**Outward shift of the neighbours, defect formation energy, maximum shift of a host atom and gap between filled and empty levels of point defects in crystals that contain lithium**

We used the unnamed code with r2SCAN to calculate the outward shift of the neighbours, defect formation energy, maximum shift of a host atom and gap between filled and empty levels of 8 point defects in crystals that contain lithium. The table shows the values.

| crystal | crystal structure | defect | mean outward shift of neighbours (Å) | defect formation energy (eV) | max. shift of a host atom (Å) | gap between filled and empty levels (eV) |
|---|---|---|---|---|---|---|
| Li6BrClO2 | P4/mmm | Br-on-Cl antisite, cell of 40 atoms | 0.03 | 0.6 | 0.0 | 5.26 |
| KLi4NbO5 | P-1 | O vacancy (site 3 of 5), cell of 43 atoms | 0.05 | 6.8 | 0.1 | 1.38 |
| Li2NiO2 | Immm | O vacancy, cell of 44 atoms | 0.04 | 4.5 | 0.2 | 1.07 |
| Cs2LiYCl6 | Fm-3m | Cl vacancy, cell of 29 atoms | 0.06 | 4.8 | 0.2 | 1.01 |
| LiNbO2 | P6_3/mmc | Li-on-Nb antisite, cell of 32 atoms | 0.00 | 2.2 | 0.1 | 0.00 |
| BaLiAgGeSe4 | I-4 | Li vacancy, cell of 31 atoms | 0.03 | 2.6 | 0.3 | 0.00 |
| Li2ZnSeO | P4/mmm | Zn-on-Li antisite, cell of 40 atoms | -0.02 | 2.4 | 0.1 | 0.00 |
| LiH | rock salt | Li vacancy, cell of 53 atoms | 0.13 | 3.5 | 0.1 | 0.00 |

Of all entries, the O vacancy in KLi4NbO5 has the highest defect formation energy (6.8 eV). The Br-on-Cl antisite in Li6BrClO2 has the lowest (0.6 eV). Where the outward shift of the neighbours is larger, the defect formation energy is usually higher too. The Br-on-Cl antisite in Li6BrClO2 and the Zn-on-Li antisite in Li2ZnSeO go against this tendency. The outward shift of the neighbours of the Br-on-Cl antisite in Li6BrClO2 is larger (0.03 Å against -0.02 Å), yet its defect formation energy is lower (0.6 eV against 2.4 eV).

We consider neutral defects only. The energies assume that atoms are exchanged with the pure elements.